Below are lattice parameter c, Young's modulus and longitudinal speed of sound of 6 crystals of space group P-4m2 that contain selenium, calculated with PBE using VASP.

| crystal | c (Å) | Young's modulus (GPa) | longitudinal speed of sound (km/s) |
|---|---|---|---|
| Cd2TeSe | 6.39 | 37.71 | 3.28 |
| HgCdSe2 | 6.22 | 37.81 | 3.11 |
| MgHgSe2 | 6.05 | 39.89 | 3.38 |
| MgMnSe2 | 5.91 | 40.50 | 4.18 |
| ZnCdSe2 | 6.02 | 52.65 | 3.82 |
| Zn2TeSe | 5.95 | 62.83 | 3.94 |

As a rule, the entries with a higher Young's modulus are those with a smaller lattice parameter c. The trend does not hold for ZnCdSe2 and MgMnSe2. Although the Young's modulus of ZnCdSe2 is higher (52.65 GPa versus 40.50 GPa), its lattice parameter c is larger (6.02 Å versus 5.91 Å). Young's modulus ranges from 37.71 GPa for Cd2TeSe up to 62.83 GPa for Zn2TeSe.